**Table of band gap and ionisation energy for films with (001) faces that contain oxygen**

The table below gives band gap and ionisation energy for 11 films with (001) faces that contain oxygen, all calculated with PBE using VASP.

```
crystal        crystal structure                   film  band gap (eV)  ionisation energy (eV)
Hf3W2O10(001)                  –  8 Å, W at the surface           0.35                    3.90
ZnO(001)               rock salt                 13.0 Å           0.67                    5.20
In2MoO6(001)            P4_2/mnm                 19.3 Å           1.06                    4.66
Ag2SO4(001)                 Fddd                  9.2 Å           1.48                    6.40
ZnP2O6(001)                 C2/c                  9.5 Å           2.42                    7.25
BaO2(001)                 I4/mmm                  6.9 Å           2.58                    4.39
LaAsO3(001)               P2_1/m                 18.2 Å           2.66                    5.03
PbSeO3(001)               P2_1/m                 12.8 Å           3.31                    5.87
SiO2(001)               P4_12_12                 12.4 Å           3.68                    8.09
LuNbO4(001)                 P2/c                  5.2 Å           3.90                    7.37
CsClO4(001)                F-43m                  4.0 Å           5.24                    6.78
```

On the whole, band gap rises with ionisation energy in this table, with some exceptions. ZnO(001) does not fit the trend. Compared with BaO2(001), its ionisation energy is higher (5.20 eV against 4.39 eV), while its band gap is smaller (0.67 eV against 2.58 eV). I also found Ag2SO4(001) and LaAsO3(001) going against it. With 6.40 eV against 5.03 eV, Ag2SO4(001) has a higher ionisation energy than LaAsO3(001), while its band gap of 1.48 eV is smaller than that of LaAsO3(001), which is 2.66 eV.